### Band gap, surface energy and ionisation energy for films with (100) faces

This page gathers band gap, surface energy and ionisation energy for 10 films with (100) faces. None of these numbers are measured. They come from PBEsol calculations run in Quantum ESPRESSO.

```
crystal         crystal structure    film  band gap (eV)  surface energy (J/m²)  ionisation energy (eV)
La4H3N3(100)                 P2/m  18.0 Å            1.3                  0.732                    3.81
Sc3Ga2N5(100)                C2/m   9.0 Å            0.9                  2.728                    4.36
AlIn4SbP4(100)                I-4  18.7 Å            1.0                  0.824                    4.63
Pb2SeS(100)                Pmn2_1   4.3 Å            1.6                  0.256                    4.83
Ga3As2N(100)                 Imm2   7.5 Å            1.3                  0.607                    5.25
CuAgS(100)                   Cmcm   5.9 Å            1.6                  0.389                    5.45
K5Br2Cl3(100)                Immm   6.7 Å            4.0                  0.268                    5.57
Al2GaN3(100)               Cmc2_1   9.4 Å            2.6                  2.433                    5.92
PbClF(100)                 P4/nmm   8.1 Å            3.8                  0.285                    6.73
TaNO(100)                    C2/m  18.7 Å            2.2                  1.070                    6.87
```

Among these crystals, TaNO(100) has the highest ionisation energy (6.87 eV) and La4H3N3(100) the lowest (3.81 eV). Crystals with a larger band gap tend to have a higher ionisation energy as well, though not in every case. An example that breaks the pattern: K5Br2Cl3(100) (band gap 4.0 eV, ionisation energy 5.57 eV) and TaNO(100) (band gap 2.2 eV, ionisation energy 6.87 eV). Although the band gap of K5Br2Cl3(100) is larger, its ionisation energy is lower.